For 9 crystals of space group R3, we calculated the density, mean nearest-neighbour distance and band gap with WC, using SIESTA 5.4.2. The results are collected in the following table. The mean atomic mass is taken from the formula of each crystal rather than from the calculations.

```
crystal    density (g/cm³)  mean nearest-neighbour distance (Å)  band gap (eV)  mean atomic mass (u)
AlGa3O6                5.8                                1.915            3.1                    33
ScAlGa2O6              5.1                                1.932            3.9                    31
GaIn3O6                7.0                                2.062            1.1                    51
GaIn2BiO6              7.8                                2.090            1.5                    60
Co3NiSi4               6.7                                2.315            0.0                    43
ZnCd5S6                4.7                                2.448            1.3                    68
ZnCd5Se6               5.6                                2.566            0.7                    92
ZnCd5Te6               5.8                                2.747            0.8                   116
Pt4Pb7Sb              12.7                                2.748            0.0                   196
```

In most cases, the crystal with the larger band gap has the smaller mean nearest-neighbour distance. This does not hold for ZnCd5Te6 and Co3NiSi4. The band gap of ZnCd5Te6 is larger (0.8 eV against 0.0 eV), but its mean nearest-neighbour distance of 2.747 Å is larger than the 2.315 Å of Co3NiSi4.

The 4 crystals that contain oxygen have a mean band gap of 2.4 eV, while the others average 0.6 eV. The series ZnCd5S6 1.3 eV, ZnCd5Se6 0.7 eV, ZnCd5Te6 0.8 eV shows no steady trend in the band gap as the element moves down the group.